The rows hold 10 crystals of space group Pm. Their densities of states near the Fermi level are calculated values, obtained with PBE in SIESTA 5.4.2. r2SCAN was used for the relaxation that preceded these calculations. The mean atomic masses need no calculation. The formulas fix them.

```
crystal      DOS within 0.2 eV of the Fermi level (states/eV per atom)  mean atomic mass (u)
Pt2WMo                                                            0.76                 167.5
PdPt3SiGe3                                                        0.28                 117.2
Pt2Ir2Si3Ge                                                       0.15                 116.4
CuAg5Sn2                                                          0.27                 105.0
HfTi3Si2Ge2                                                       0.31                  65.4
TaNb3C2N2                                                         0.52                  64.0
Ti2PdIrSi4                                                        0.53                  63.3
ZrNb3C2N2                                                         0.57                  52.7
Si3Ge2SnC2                                                        0.05                  46.5
Ti2V2Si3Ge                                                        0.70                  44.3
```

No crystal in the table exceeds Pt2WMo in density of states near the Fermi level, at 0.76 states/eV per atom. None falls below Si3Ge2SnC2, at 0.05 states/eV per atom. Here the mean atomic mass of a crystal does not help to predict its density of states near the Fermi level. Of the crystals, 5 contain germanium. Their mean density of states near the Fermi level is 0.30 states/eV per atom, against 0.53 states/eV per atom for the others.